### Surface energy and band gap of films that contain lead

For 14 films that contain lead, surface energy and band gap were calculated with LDA using Quantum ESPRESSO 7.5. The results are listed below.

```
crystal,crystal structure,film,surface energy (J/m²),band gap (eV)
Ti3Pb(0001),P6_3/mmc,7.0 Å,1.76,0.0
AlCo2Pb2(10-10),P-3m1,3.5 Å,1.55,0.0
RhPb(10-11),P6/mmm,10.9 Å,1.24,0.0
CaZrAl2Pb2(100),I4mm,6.4 Å,1.06,0.0
Ca2Au2Pb(100),P4/mbm,11.7 Å,1.00,0.0
SnPb4Se5(100),I4/mmm,6.4 Å,0.64,0.0
Pb2SeS(010),C2/m,10.5 Å,0.60,0.0
CoAuPb4(100),I422,10.3 Å,0.48,0.0
BaPb3(0001),R-3m,5.7 Å,0.46,0.0
SnPbSb2(11-20),R3m,6.2 Å,0.42,0.0
WPbO4(001),I4_1/a,11.6 Å,0.41,2.6
PbSe(110),rock salt,4.4 Å,0.36,1.4
PbS(001),rock salt,5.9 Å,0.25,1.5
CsPbBr3(010),Pnma,4.5 Å,0.19,3.1
```

At the top of the surface energy range is Ti3Pb(0001) with 1.76 J/m². At the bottom is CsPbBr3(010) with 0.19 J/m². The table shows a tendency for surface energy to be lower where band gap is larger. The tendency does not hold for WPbO4(001) and PbSe(110). With band gap values of 2.6 eV and 1.4 eV, the surface energy of WPbO4(001) is higher: 0.41 J/m² against 0.36 J/m².